# Films with (001) faces: ionisation energy, electron affinity and minimum direct gap

This table holds ionisation energy, electron affinity and minimum direct gap for 10 films with (001) faces, all calculated in GPAW at the HSE06@PBE level. These calculations start from structures relaxed with PBEsol.

| crystal | crystal structure | film | ionisation energy (eV) | electron affinity (eV) | minimum direct gap (eV) |
|---|---|---|---|---|---|
| CaSeO4(001) | I4_1/a | 5.8 Å | 8.92 | 3.26 | 5.66 |
| NaCl(001) | rock salt | 11.2 Å | 7.73 | 1.36 | 6.37 |
| ZrO2(001) | P4_2/mnm | 6.5 Å | 7.71 | 1.77 | 5.99 |
| HfO2(001) | I4_1/amd | 5.2 Å | 7.09 | 1.72 | 5.52 |
| Na2CdSnS4(001) | I-42m | 9.9 Å | 6.79 | 5.51 | 1.28 |
| Na3PS4(001) | – | 14 Å, S at the surface | 6.46 | 2.90 | 3.56 |
| Si(001) | diamond | 14.9 Å, H-capped | 5.24 | 3.64 | 1.59 |
| PbTe(001) | rock salt | 9.7 Å | 4.66 | 3.53 | 1.14 |
| PbSe(001) | rock salt | 18.3 Å | 4.63 | 3.59 | 1.04 |
| BaO(001) | rock salt | 8.4 Å | 4.24 | 0.99 | 3.34 |

NaCl(001) has the largest minimum direct gap, 6.37 eV. PbSe(001) has the smallest, 1.04 eV. Crystals with a higher ionisation energy mostly have a larger minimum direct gap as well.

An exception: Na2CdSnS4(001) has a higher ionisation energy than BaO(001) (6.79 eV, 4.24 eV), while its minimum direct gap of 1.28 eV is smaller than the 3.34 eV of BaO(001). The 4 crystals that contain oxygen have a mean minimum direct gap of 5.13 eV. The others average 2.50 eV.